## Crystals that contain gold: mean nearest-neighbour distances

This report covers 11 crystals that contain gold. Their mean nearest-neighbour distances were obtained from PBEsol calculations carried out with VASP. The mean atomic mass in the table is not a result of the calculations but follows directly from the formula.

<table>
<tr><th>crystal</th><th>structure</th><th>mean nearest-neighbour distance (Å)</th><th>mean atomic mass (u)</th></tr>
<tr><td>In2Au3Sb5</td><td>R3m</td><td>2.68</td><td>142.94</td></tr>
<tr><td>Cu5AuBr6</td><td>P3m1</td><td>2.41</td><td>82.84</td></tr>
<tr><td>In2AuSb3</td><td>P-3m1</td><td>2.89</td><td>131.98</td></tr>
<tr><td>CuAu2Sn3</td><td>R-3c</td><td>2.69</td><td>135.60</td></tr>
<tr><td>AuPb4</td><td>Ccce</td><td>2.94</td><td>205.15</td></tr>
<tr><td>La2Al6CuAu</td><td>P4mm</td><td>2.62</td><td>70.02</td></tr>
<tr><td>Li2Ag3Au3</td><td>P-6m2</td><td>2.78</td><td>116.05</td></tr>
<tr><td>La2Al6AuPt</td><td>Cm</td><td>2.62</td><td>83.18</td></tr>
<tr><td>Au2P3</td><td>C2/m</td><td>2.25</td><td>97.37</td></tr>
<tr><td>KAuO2</td><td>P-3m1</td><td>2.36</td><td>67.02</td></tr>
<tr><td>NaAu2N</td><td>P4/mmm</td><td>2.16</td><td>107.73</td></tr>
</table>

The mean nearest-neighbour distance spans the range from 2.16 Å for NaAu2N to 2.94 Å for AuPb4. The mean atomic mass and the mean nearest-neighbour distance broadly move together here. Where the mean atomic mass is higher, the mean nearest-neighbour distance is mostly larger too. The tendency does not hold for NaAu2N and La2Al6CuAu. The mean atomic mass of NaAu2N is higher, 107.73 u compared with 70.02 u, but its mean nearest-neighbour distance, 2.16 Å, is smaller than that of La2Al6CuAu, 2.62 Å.